# Calculated shear modulus, bulk modulus and mean nearest-neighbour distance of crystals that contain copper

Each row of the table is one of 11 crystals that contain copper, and the columns give its shear modulus, bulk modulus and mean nearest-neighbour distance. The numbers were calculated in UPET with PET-OMat-S.

| crystal | structure | shear modulus (GPa) | bulk modulus (GPa) | mean nearest-neighbour distance (Å) |
|---|---|---|---|---|
| NiCuAgSn | F-43m | 30 | 113.6 | 2.7087 |
| CdCu2PbTeS3 | Cm | 18 | 52.9 | 2.4216 |
| InCuAu2 | P4/mmm | 19 | 103.8 | 2.8829 |
| Cu2Pb | I4/mmm | 13 | 73.9 | 2.6735 |
| ZnCd2CuO4 | P3m1 | 20 | 100.5 | 2.0651 |
| Al3CuPtRh3 | P4mm | 79 | 187.8 | 2.5771 |
| GaCu2BiSe4 | I-4 | 10 | 53.4 | 2.5001 |
| TiCu2Mo | Pmmm | 53 | 157.9 | 2.6099 |
| Y2Ga8Cu | P4/mmm | 33 | 65.4 | 2.7889 |
| CoCuAgSn | Pmmm | 35 | 115.5 | 2.6771 |
| Cu6PdPt | Fm-3m | 58 | 163.7 | 2.6257 |

Of the crystals listed, InCuAu2 has the largest mean nearest-neighbour distance (2.8829 Å) and ZnCd2CuO4 the smallest (2.0651 Å). The bulk modulus and the mean nearest-neighbour distance do not follow each other in any clear way here.

Calculations of this kind do not tell us whether all of these crystals can actually be made. Some of them exist only on paper.